Calculated mean nearest-neighbour distance and minimum optical phonon frequency for crystals of space group I4/mmm

Take 8 crystals of space group I4/mmm. Their mean nearest-neighbour distance and minimum optical phonon frequency were worked out with PBE in VASP, and that is what the table shows.

| crystal | mean nearest-neighbour distance (Å) | min. optical phonon at Γ (cm⁻¹) |
|---|---|---|
| Cu5Br4Cl | 2.583 | -75.08 |
| Cs2InCuBr6 | 2.824 | -46.72 |
| Ni2Pd | 2.516 | 140.41 |
| HfTi2C3 | 2.155 | 174.85 |
| Co2NiCu | 2.462 | 180.97 |
| LaB2 | 1.934 | 138.04 |
| Al2SeO2 | 2.144 | -103.63 |
| SrSnBi2 | 3.494 | -28.12 |

Of all the crystals here, the mean nearest-neighbour distance is largest for SrSnBi2 (3.494 Å) and smallest for LaB2 (1.934 Å). As far as this table goes, the mean nearest-neighbour distance and the minimum optical phonon frequency have no clear connection. The mean nearest-neighbour distance of HfTi2C3 is 2.155 Å and that of Al2SeO2 is 2.144 Å, about the same. Their minimum optical phonon frequencies, though, come out quite different: 174.85 cm⁻¹ and -103.63 cm⁻¹.

The phonon frequencies here follow a convention worth spelling out: a negative value marks an imaginary frequency, and an imaginary frequency says the structure can't stay stable in this form.